The band gap, density, formation energy and volume per atom of 13 crystals that contain sulfur were computed with CP2K, using LDA, and are shown in the following table. Measured band gaps are usually larger than those calculated with LDA.

```
crystal      structure  band gap (eV)  density (g/cm³)  formation energy (eV/atom)  volume per atom (Å³)
MgSn3S4          Pm-3m           0.00            4.822                     −0.6741                  21.9
Ga4Te3S             Cm           0.47            5.315                     −0.4059                  27.1
Ti3Si4SnS16      I-4m2           0.40            2.953                     −0.8242                  20.8
InAs3Se3S3         R3m           0.21            5.338                     −0.2619                  20.9
TlNi2S2         I4/mmm           0.00            7.651                     −0.4435                  16.7
MgZn3SeS3         P3m1           1.53            4.033                     −0.9809                  20.4
ZnPb2Te2S        P-3m1           0.00            8.136                     −0.3585                  26.1
Cd2HgSeS2         P3m1           0.00            6.162                     −0.4857                  25.5
CoMoSe2S2           Cm           0.00            6.057                     −0.5064                  17.2
Al4Te2SeS           Pm           0.88            3.748                     −0.5865                  26.3
TiSnSe2S2         P2/m           0.00            5.090                     −0.8123                  21.1
Zn4Te3S             Cm           0.60            5.605                     −0.4965                  25.0
SnSeS             C2/m           0.49            5.474                     −0.4009                  23.2
```

No crystal in the table exceeds the density of ZnPb2Te2S, which is 8.136 g/cm³, and none falls below that of Ti3Si4SnS16, which is 2.953 g/cm³. In most cases, the crystals with a higher formation energy are also those with a higher density. Compare Ga4Te3S with CoMoSe2S2. The formation energy of Ga4Te3S is higher (−0.4059 eV/atom against −0.5064 eV/atom), while its density is lower (5.315 g/cm³ against 6.057 g/cm³), contrary to the tendency. Ti3Si4SnS16 and TiSnSe2S2 have nearly the same formation energy (−0.8242 eV/atom and −0.8123 eV/atom) but clearly different density (2.953 g/cm³ and 5.090 g/cm³).